The Fermi velocity and density of states near the Fermi level shown in the table for 17 crystals that contain platinum are not measured but computed, using LDA (VWN) as implemented in FLEUR. The structures used here were not relaxed with the same method but had been relaxed beforehand with PBE. While the other values are calculated, the mean atomic mass simply follows from the chemical formula of each crystal.

| crystal | structure | mean Fermi velocity (×10⁵ m/s) | DOS within 0.2 eV of the Fermi level (states/eV per atom) | mean atomic mass (u) |
|---|---|---|---|---|
| Ni3Pt | Cu3Au type | 2.4 | 1.751 | 93 |
| CoNi2Pt | P2/m | 2.4 | 1.442 | 93 |
| CoNiPdPt | Pmmm | 2.6 | 1.524 | 105 |
| MnCoPdPt | Pmmm | 2.6 | 1.321 | 104 |
| Fe2CoPt | R3m | 2.7 | 1.037 | 91 |
| CoPdPtRu | Pmmm | 2.9 | 1.640 | 115 |
| FePt3 | Cu3Au type | 2.9 | 1.226 | 160 |
| MnNi2Pt | P2/m | 3.0 | 0.981 | 92 |
| Fe3Pt | Cu3Au type | 3.0 | 1.214 | 91 |
| NiPt | R-3m | 3.1 | 1.639 | 127 |
| Pt2Rh | Immm | 3.5 | 1.979 | 164 |
| Pt2Os | Immm | 3.5 | 1.361 | 193 |
| Al2CoPt | P4/mmm | 4.9 | 0.471 | 77 |
| CuPt | R-3m | 7.3 | 0.442 | 129 |
| PtSb | NiAs type | 7.5 | 0.480 | 158 |
| Ag2Pt | I4/mmm | 7.9 | 0.438 | 137 |
| Cu2Pt | CdI2 type | 8.0 | 0.373 | 107 |

Of all the crystals in the table, Pt2Rh has the highest density of states near the Fermi level, at 1.979 states/eV per atom, whereas Cu2Pt has the lowest density of states near the Fermi level, at 0.373 states/eV per atom. A general trend links the two properties, in that a higher Fermi velocity usually comes with a lower density of states near the Fermi level. Compare Pt2Rh with MnCoPdPt: Pt2Rh has the higher Fermi velocity, 3.5 ×10⁵ m/s against 2.6 ×10⁵ m/s, while its density of states near the Fermi level of 1.979 states/eV per atom is higher than the 1.321 states/eV per atom of MnCoPdPt. The 5 crystals that contain nickel have a mean density of states near the Fermi level of 1.467 states/eV per atom, compared with 0.998 states/eV per atom for the remaining ones.